### Calculated effective hole masses of crystals with the zinc-blende structure

Below are the effective hole masses of 6 crystals with the zinc-blende structure. They were calculated, not measured. The method was LDA, and the program was Elk 10.4.9. Each crystal structure was first relaxed with r2SCAN. The present values were calculated afterwards. The mean atomic mass depends only on the formula. It is not an output of the calculations.

| crystal | mean atomic mass (u) | hole mass (mₑ) |
|---|---|---|
| SiSn | 73 | 0.1 |
| CdTe | 120 | 0.1 |
| SnC | 65 | 0.2 |
| CdS | 72 | 0.2 |
| SiC | 20 | 0.5 |
| TiC | 30 | 0.9 |

The effective hole mass and the mean atomic mass tend to move in opposite directions. This holds for most entries. TiC does not fit this pattern when set beside SiC. Its effective hole mass is larger, 0.9 mₑ against 0.5 mₑ. Its mean atomic mass is higher, 30 u against 20 u. The mean effective hole mass is 0.5 mₑ for the 3 crystals that contain carbon. For the rest it is 0.1 mₑ.